The following table holds calculated values of the elastic constant C44, elastic constant C13, shear modulus and mean nearest-neighbour distance for 20 crystals that contain ruthenium. The calculations were done with SevenNet-l3i5 in SevenNet.

| crystal | C44 (GPa) | C13 (GPa) | shear modulus (GPa) | mean nearest-neighbour distance (Å) |
|---|---|---|---|---|
| Ni4Ru5 (I4/mmm) | 109.0 | 249.3 | 74 | 2.545 |
| AlCuPtRu2 (I4mm) | 105.6 | 253.1 | 69 | 2.579 |
| NbAlRu2 (P4/mmm) | 98.2 | 220.8 | 68 | 2.662 |
| TiCo2RuSi8 (P4/mmm) | 73.1 | 126.1 | 34 | 2.373 |
| RuWSi3Ge (P4mm) | 71.2 | 169.1 | 72 | 2.628 |
| Co2NiRu2 (R3m) | 66.5 | 64.5 | 77 | 2.526 |
| AlAgPtRu2 (I4mm) | 65.9 | 158.8 | 36 | 2.656 |
| MgRuO3 (R-3) | 63.7 | 122.9 | 46 | 2.023 |
| Ru5Si4Ge (R-3m) | 58.7 | 228.6 | 56 | 2.517 |
| NbCo2Ru (P4/mmm) | 58.5 | 164.8 | 39 | 2.652 |
| Sc2RuBiO6 (R3) | 50.0 | 110.0 | 44 | 2.090 |
| ScFe2RuO6 (R3) | 47.0 | 134.3 | 47 | 2.019 |
| Al3NiRu (I4mm) | 45.3 | 117.3 | 41 | 2.509 |
| Ni2RuSi6 (I4/mmm) | 44.0 | 170.4 | 26 | 2.358 |
| ScNbFeRu (P4mm) | 37.5 | 124.8 | 37 | 2.683 |
| La2TiRuO6 (P4/mmm) | 23.3 | 140.9 | 39 | 2.121 |
| La4FeRu3Si4 (I-42m) | 20.9 | 41.1 | 30 | 2.589 |
| Al4CuRu (R-3m) | 18.4 | 74.8 | 22 | 2.525 |
| MgRuN2 (R3m) | 14.5 | 101.0 | 22 | 1.931 |
| BaRuBi2 (I4/mmm) | 12.4 | 31.1 | 15 | 3.091 |

A tendency can be seen for the elastic constant C44 to be higher where the shear modulus is higher. This does not hold for ScFe2RuO6 and TiCo2RuSi8. The shear modulus of ScFe2RuO6 is higher (47 GPa against 34 GPa), but its elastic constant C44 is lower, at 47.0 GPa against 73.1 GPa. The highest shear modulus in the table is found for Co2NiRu2 (77 GPa), and the lowest for BaRuBi2 (15 GPa).